**Band gap and effective electron mass in crystals that contain gallium**

Calculated with rVV10 in VASP 6.6.1: band gap and effective electron mass of 7 crystals that contain gallium. No calculation went into the mean atomic mass. It is taken from the formula.

| crystal | band gap (eV) | mean atomic mass (u) | electron mass (mₑ) |
|---|---|---|---|
| AlGa2BN4 (Cm) | 1.80 | 29.2 | 0.3 |
| KGaO2 (R-3m) | 2.78 | 35.2 | 0.3 |
| Al3GaTe10 (P1) | 0.63 | 101.9 | 0.5 |
| GaAl3N4 (P-43m) | 3.21 | 25.8 | 0.3 |
| GaB2N3 (R32) | 0.36 | 22.2 | 0.6 |
| AlGaBN3 (P-3m1) | 1.43 | 24.9 | 0.3 |
| GaB3P2N2 (Pmm2) | 0.56 | 24.0 | 0.5 |

Of all entries, GaAl3N4 shows the largest band gap (3.21 eV) and GaB2N3 the smallest (0.36 eV). The table shows a tendency: a larger band gap goes mostly with a smaller effective electron mass. Of the crystals listed, 4 contain boron. For them the band gap averages 1.04 eV. The remaining crystals average 2.21 eV.